### Volume per atom, elastic constant C33 and maximum zone-centre phonon frequency without LO shift for crystals that contain cadmium

Listed are 17 crystals that contain cadmium with their volume per atom, elastic constant C33 and maximum zone-centre phonon frequency without LO shift, all computed at the SevenNet-l3i5 level in SevenNet 0.13.0.

```
crystal      structure  volume per atom (Å³)  C33 (GPa)  max. phonon at Γ, no LO shift (cm⁻¹)
Mg4Cd3O7          R-3m                  11.3      278.1                                 576.5
MgCdO2          P4/nmm                  11.9      199.1                                 545.5
ZnCd2Pt         P4/mmm                  18.3      167.1                                 189.9
Zr4Ti4CdAg3       I4mm                  19.7      156.0                                 212.7
Cd4CF4          I4/mmm                  14.3      148.5                                 427.0
Mn2CdNi4Si        R-3m                  12.6      124.6                                 344.0
MnCdS2           P-3m1                  19.4      115.1                                 242.4
BeCd5Se3S3        P3m1                  26.1       96.9                                 516.4
Cd4Te2SeS       P4/mmm                  25.7       94.9                                 186.3
CdPtPb          P4/nmm                  24.8       92.7                                 116.6
MgZn2CdSe4        P3m1                  26.1       87.7                                 283.0
CdCoSi2As2         R3m                  17.6       85.5                                 364.9
Be2Cd3Te5          R3m                  31.0       80.1                                 445.3
CdSe          wurtzite                  30.0       72.7                                 170.7
Zn2Cd3Te5          R3m                  33.6       67.7                                 169.0
CdPbSe2            R3m                  34.9       62.2                                 159.8
CdPb2Te3         P-3m1                  33.1       58.6                                 113.6
```

Mg4Cd3O7 has the highest elastic constant C33 in the table (278.1 GPa), CdPb2Te3 the lowest elastic constant C33 (58.6 GPa). Crystals with a larger volume per atom mostly have a lower elastic constant C33. BeCd5Se3S3 is an exception: its volume per atom is larger than that of CdCoSi2As2 (26.1 Å³ against 17.6 Å³), yet its elastic constant C33 is higher (96.9 GPa against 85.5 GPa). Likewise, the volume per atom of ZnCd2Pt is larger than that of Mn2CdNi4Si (18.3 Å³ against 12.6 Å³), while its elastic constant C33 is higher (167.1 GPa against 124.6 GPa). Mean elastic constant C33: 188.3 GPa for the 3 crystals that contain magnesium, 101.6 GPa for the rest.